We computed the mean nearest-neighbour distance and density of 10 crystals of four elements at the PET-OMAD-S level in UPET 0.3.1, and the table gathers the values. The mean atomic mass listed alongside is simply derived from each formula.

```
crystal	structure	mean nearest-neighbour distance (Å)	density (g/cm³)	mean atomic mass (u)
Mg2ZnCdO4	Amm2	1.99	4.478	36.30
BaSrTi2O6	Amm2	2.07	5.646	41.67
Zr2HfTiO8	C222	2.00	5.562	44.73
SrLi4Se2Br2	P4/mmm	2.61	3.202	48.13
BaYCu2O5	P4/mmm	2.08	6.593	48.15
Al3InAs2P2	C2	2.41	3.719	50.94
Ba2TiNbO6	P4/mmm	2.17	6.479	51.14
CaMgAsBr	Pmm2	2.67	2.873	54.80
TaSnPb2O6	P4/mmm	2.18	9.908	81.01
GaIn4Sb2P3	Cm	2.54	5.226	86.54
```

Of all the entries, CaMgAsBr reaches the largest mean nearest-neighbour distance (2.67 Å), while Mg2ZnCdO4 has the smallest mean nearest-neighbour distance (1.99 Å). Broadly, where the mean nearest-neighbour distance is larger, the mean atomic mass is higher too. One exception is given by SrLi4Se2Br2 and Ba2TiNbO6: the mean nearest-neighbour distance is larger for SrLi4Se2Br2 (2.61 Å) than for Ba2TiNbO6 (2.17 Å), while the mean atomic mass is lower for SrLi4Se2Br2 (48.13 u) than for Ba2TiNbO6 (51.14 u). CaMgAsBr and GaIn4Sb2P3 form a further exception. At 2.67 Å, CaMgAsBr has a larger mean nearest-neighbour distance than GaIn4Sb2P3, which reaches 2.54 Å. Its mean atomic mass, however, is lower than that of GaIn4Sb2P3, with 54.80 u against 86.54 u. With a nearly equal mean nearest-neighbour distance (2.17 Å versus 2.18 Å), Ba2TiNbO6 and TaSnPb2O6 still have a markedly different mean atomic mass, 51.14 u versus 81.01 u.